Using the unnamed code at the PBE level, we obtain the volume per atom and refractive index for 11 crystals that contain sodium. The table below summarizes them.

\begin{tabular}{lrr}
\hline
crystal & volume per atom (Å³) & long-wavelength refractive index \\
\hline
Na3LiF4 (Pm-3m) & 12.1 & 1.38 \\
NaHF2 (R-3m) & 12.5 & 1.31 \\
NaGaF4 (I-4m2) & 14.1 & 1.42 \\
Na2O (antifluorite) & 14.6 & 1.80 \\
Na3Li5Se4 (P-43m) & 21.6 & 2.04 \\
Na5LiS6 (Amm2) & 22.0 & 1.95 \\
Na2Se (antifluorite) & 26.8 & 1.98 \\
Na2SnCl6 (Fm-3m) & 27.8 & 1.69 \\
Na3SI (Pm-3m) & 30.2 & 1.85 \\
Na3SI (R3m) & 30.2 & 1.85 \\
K2Na2GeSe4 (Fddd) & 31.7 & 2.11 \\
\hline
\end{tabular}

The volume per atom spans a range from 12.1 Å³ for Na3LiF4 to 31.7 Å³ for K2Na2GeSe4. As a rule, though not without exception, the crystals with the higher refractive index also show the larger volume per atom. Na3Li5Se4 and Na3SI (Pm-3m) depart from the trend. With a refractive index of 2.04, Na3Li5Se4 exceeds Na3SI (Pm-3m) (1.85), yet the volume per atom of Na3Li5Se4, 21.6 Å³, is smaller than that of Na3SI (Pm-3m), 30.2 Å³. A mean volume per atom of 12.9 Å³ characterizes the 3 crystals that contain fluorine, compared with 25.6 Å³ for the others.